# Calculated density of states near the Fermi level and change in volume per atom for cadmium-doped crystals

The table lists the density of states near the Fermi level and change in volume per atom of 9 cadmium-doped crystals, calculated with r2SCAN+D3(BJ) in the unnamed code.

| crystal | crystal structure | defect | DOS within 0.4 eV of the Fermi level (states/eV per atom) | change in volume (%) |
|---|---|---|---|---|
| YSc4N5 | I4/mmm | Cd-doped, cell of 50 atoms | 0.1 | -0.6 |
| TiSe2 | CdI2 type | Cd-doped, cell of 27 atoms | 0.3 | 1.0 |
| Al3Ru2 | I4/mmm | Cd-doped, cell of 45 atoms | 0.3 | 1.0 |
| Al4CuPt | R-3m | Cd-doped, cell of 24 atoms | 0.3 | 1.7 |
| ThAl2Au2 | P4/nmm | Cd-doped, cell of 30 atoms | 0.4 | 0.8 |
| In2Ag | I4/mcm | Cd-doped, cell of 24 atoms | 0.4 | 1.4 |
| Nb2GaC | P6_3/mmc | Cd-doped, cell of 32 atoms | 0.4 | 1.2 |
| GaMo2C | P6_3/mmc | Cd-doped, cell of 32 atoms | 0.5 | 1.0 |
| AgSe | zinc blende | Cd-doped, cell of 32 atoms | 0.8 | 0.7 |

Knowing the change in volume per atom of a crystal in this table does not allow a useful estimate of its density of states near the Fermi level. The change in volume per atom ranges from -0.6 % for Cd-doped YSc4N5 to 1.7 % for Cd-doped Al4CuPt.